Films that contain nickel: surface energy and mean nearest-neighbour distance

This table gathers calculated surface energy and mean nearest-neighbour distance for 12 films that contain nickel. The calculations were done in SevenNet 0.13.0 with SevenNet-l3i5.

| crystal | crystal structure | film | surface energy (J/m²) | mean nearest-neighbour distance (Å) |
|---|---|---|---|---|
| NiRu(110) | P4/mmm | 5.5 Å | 2.344 | 2.5896 |
| NiMo(110) | P4/mmm | 9.2 Å | 2.173 | 2.5777 |
| FeNi2Pt(11-20) | P-6m2 | 5.3 Å | 1.930 | 2.3744 |
| CoNiSi4(11-20) | R-3m | 3.7 Å | 1.508 | 2.2680 |
| NiPdSi2(010) | Pmn2_1 | 10.9 Å | 1.267 | 2.3522 |
| Sc2Ni2Sn(100) | P4/mbm | 3.6 Å | 1.241 | 2.4662 |
| ScNiSb(110) | half-Heusler | 10.7 Å | 1.236 | 2.6181 |
| CoNiCu4(11-20) | R-3m | 3.8 Å | 1.135 | 2.3451 |
| MgNi(110) | CsCl type | 6.4 Å | 1.058 | 2.5796 |
| CoNiAs2(11-20) | P-3m1 | 5.4 Å | 1.015 | 2.3142 |
| LaNi2P2(100) | I4/mmm | 5.9 Å | 1.008 | 2.3692 |
| InNi2Bi(100) | Pmn2_1 | 6.1 Å | 0.879 | 2.5780 |

The mean nearest-neighbour distance spans from 2.2680 Å for CoNiSi4(11-20) to 2.6181 Å for ScNiSb(110). In this table the surface energy and the mean nearest-neighbour distance are not related in any clear way.